For 14 crystals of space group Cm we calculated the volume per atom and band gap on the k-point mesh with PBE+U, using VASP. The results are collected in the table below. Zero stands for any gap under 0.1 eV.

```
crystal,volume per atom (Å³),gap on the k-point mesh (eV)
K4Eu2SnBi4,41.65,0.1
CsFe2P6O18,15.76,0.0
MgV2Pb3O9,15.51,2.4
Rb2VW3O12,15.47,1.5
V2In3Co3O14,14.31,0.5
CsCrSn3O8,14.13,1.4
Nb2VO7,13.87,0.9
Ta2MnO7,13.37,0.0
Mg8FeCoO10,12.28,1.5
Ti3FeAgO8,11.58,1.9
Nb2FeCoO8,11.49,1.1
NaTi3CoO8,11.36,1.6
NaV3Ni2O8,11.28,0.6
Mn6NiSnO12,10.68,0.0
```

Of the crystals considered, K4Eu2SnBi4 has the largest volume per atom, at 41.65 Å³, whereas Mn6NiSnO12, at 10.68 Å³, has the smallest. The volume per atom gives no useful indication of the band gap on the k-point mesh for the crystals listed here. The mean volume per atom is 22.15 Å³ for the 3 crystals that contain tin and 13.30 Å³ for those that do not.

Not all of the crystals listed need be obtainable in practice. Calculations such as these do not address that question, and some of the structures exist only on paper.